The table lists the band gap and ionisation energy of 14 films that contain selenium, calculated with TPSS in VASP. Before the calculations, each structure was relaxed using r2SCAN.

```
crystal	crystal structure	film	band gap (eV)	ionisation energy (eV)
CuBiSeO(100)	P4/nmm	3.9 Å	0.470	3.77
Cd2TeSe(11-20)	P3m1	8.9 Å	1.690	5.62
ZnSe(110)	zinc blende	8.0 Å	2.124	5.73
Pb5Se2S3(010)	Immm	6.1 Å	1.603	4.41
SnPbTeSe(11-20)	R3m	8.8 Å	0.945	4.52
LaSeF(11-20)	P6_3/mmc	8.4 Å	2.155	4.99
Pb2SeS(100)	P4/nmm	6.4 Å	0.791	4.53
Sn3TeSe2(100)	Immm	8.7 Å	0.506	4.35
Cd3SeS2(010)	Imm2	12.6 Å	1.450	5.79
Mg2SeS(100)	Pmmn	9.4 Å	1.395	4.92
Zn3SeS2(11-20)	P3m1	7.7 Å	2.490	5.95
GeSn2Te2Se(11-20)	P3m1	4.3 Å	1.004	4.74
GaAgSe2(110)	I-42d	8.4 Å	1.588	5.72
MgZn2Se3(010)	Imm2	6.1 Å	2.380	6.14
```

Crystals with a larger band gap mostly have a higher ionisation energy as well. LaSeF(11-20) and Cd3SeS2(010) go against this tendency. LaSeF(11-20) has the larger band gap (2.155 eV against 1.450 eV), yet its ionisation energy is lower: 4.99 eV against 5.79 eV. With a band gap of 1.603 eV for Pb5Se2S3(010) and 1.588 eV for GaAgSe2(110), the two are close, yet their ionisation energies differ: 4.41 eV against 5.72 eV. For the 3 entries that contain zinc, the mean band gap comes to 2.331 eV. The other entries average 1.236 eV. Of all entries, Zn3SeS2(11-20) has the largest band gap (2.490 eV) and CuBiSeO(100) the smallest band gap (0.470 eV).